Here we look at 10 crystals that contain nickel. For each one, the volume per atom and net spin moment per atom were computed with PBEsol, using VASP, and the results are collected in the table. Calculations like these do not tell us whether all of these crystals can actually be made. Some of them exist only on paper.

```
crystal	volume per atom (Å³)	net moment per atom (μB)
Co3NiSi2 (Pm)	10.35	0.141
NiF3 (R-3)	10.60	0.250
AlNi6Pd (P4/mmm)	11.20	0.280
TiNi4Mo (F-43m)	11.97	0.297
InCoNi2Bi (P3m1)	17.08	0.358
MnCoNi3Pd3 (P-4m2)	12.40	1.056
FeNiPt2 (Pmm2)	13.28	1.067
MnFeNi5Pt (Immm)	11.41	1.201
Fe4CoNi5Ru2 (I4mm)	11.21	1.218
Mn2NiCuBi2 (P-4m2)	18.70	1.454
```

- There is a tendency here, though not a strict law. A larger net spin moment per atom generally goes with a larger volume per atom.
- The trend breaks for Fe4CoNi5Ru2 and InCoNi2Bi: Fe4CoNi5Ru2 has a larger net spin moment per atom (1.218 μB, against 0.358 μB for InCoNi2Bi), but the volume per atom of Fe4CoNi5Ru2 is smaller, at 11.21 Å³ against 17.08 Å³.
- MnFeNi5Pt and MnCoNi3Pd3 break the trend as well: MnFeNi5Pt has the larger net spin moment per atom (1.201 μB against 1.056 μB), yet its volume per atom of 11.41 Å³ is smaller than the 12.40 Å³ of MnCoNi3Pd3.
- The largest volume per atom belongs to Mn2NiCuBi2 (18.70 Å³), the smallest to Co3NiSi2 (10.35 Å³).